Calculated mean nearest-neighbour distances of crystals of space group P-3m1

For 10 crystals of space group P-3m1, we worked out the mean nearest-neighbour distances. The method was PBE, and the program was SIESTA 5.4.2. The table shows the values. The mean atomic mass follows from the formula alone. It is not a result of the calculations.

| crystal | mean atomic mass (u) | mean nearest-neighbour distance (Å) |
|---|---|---|
| AlGaCu2O4 | 35.97 | 1.90 |
| Ti4V2CN | 39.92 | 2.28 |
| Hf2V | 135.97 | 2.81 |
| Al3Pd2 | 58.76 | 2.56 |
| LaIn2N3 | 68.43 | 2.46 |
| Ba2SrSn3O9 | 57.49 | 2.26 |
| La2S3 | 74.80 | 2.90 |
| Ba2GeTe3 | 121.68 | 3.34 |
| Zr2RuN3 | 54.26 | 2.23 |
| Mg2PbN2 | 56.76 | 2.30 |

Crystals with a higher mean atomic mass mostly have a larger mean nearest-neighbour distance as well. This is a trend, not a strict rule. Hf2V and La2S3 go against this trend. The mean atomic mass of Hf2V is higher (135.97 u against 74.80 u). But its mean nearest-neighbour distance is smaller (2.81 Å against 2.90 Å). In the table, the mean nearest-neighbour distance ranges from 1.90 Å for AlGaCu2O4 to 3.34 Å for Ba2GeTe3. So Ba2GeTe3 has the largest mean nearest-neighbour distance and AlGaCu2O4 the smallest mean nearest-neighbour distance. Not all of these crystals may be possible to make. Calculations like these cannot tell. Some exist only on paper.